Ionisation energy and minimum direct gap, calculated with PBEsol in GPAW 26.7.0, for 7 films that contain indium. Values are below. Relaxation was done separately, with r2SCAN.

```json
[
  {"crystal": "InCl(001)", "crystal structure": "Cmcm", "film": "15.8 Å", "ionisation energy (eV)": 4.978, "minimum direct gap (eV)": 1.65},
  {"crystal": "NaInSe2(11-20)", "crystal structure": "R-3m", "film": "9.9 Å", "ionisation energy (eV)": 4.923, "minimum direct gap (eV)": 0.90},
  {"crystal": "GaIn3P4(010)", "crystal structure": "Cm", "film": "8.1 Å", "ionisation energy (eV)": 5.373, "minimum direct gap (eV)": 1.63},
  {"crystal": "AlInAsP(11-20)", "crystal structure": "P3m1", "film": "4.1 Å", "ionisation energy (eV)": 5.552, "minimum direct gap (eV)": 2.16},
  {"crystal": "GaInAs2(11-20)", "crystal structure": "P3m1", "film": "8.3 Å", "ionisation energy (eV)": 5.089, "minimum direct gap (eV)": 1.28},
  {"crystal": "AlGaInP3(010)", "crystal structure": "Cm", "film": "3.9 Å", "ionisation energy (eV)": 5.649, "minimum direct gap (eV)": 2.17},
  {"crystal": "InSb(110)", "crystal structure": "zinc blende", "film": "11.7 Å", "ionisation energy (eV)": 4.450, "minimum direct gap (eV)": 0.62}
]
```

- Sorting by minimum direct gap roughly sorts by ionisation energy too. A larger minimum direct gap mostly goes with a higher ionisation energy.
- InCl(001) and GaIn3P4(010) go against this. Minimum direct gap: 1.65 eV for InCl(001), 1.63 eV for GaIn3P4(010). Ionisation energy: 4.978 eV for InCl(001), 5.373 eV for GaIn3P4(010). So InCl(001) has the larger minimum direct gap but the lower ionisation energy.
- The minimum direct gap of AlGaInP3(010) is the largest here, 2.17 eV. That of InSb(110) is the smallest, 0.62 eV.
- Split the table. The 3 crystals that contain phosphorus have a mean minimum direct gap of 1.99 eV. The remaining ones have 1.11 eV.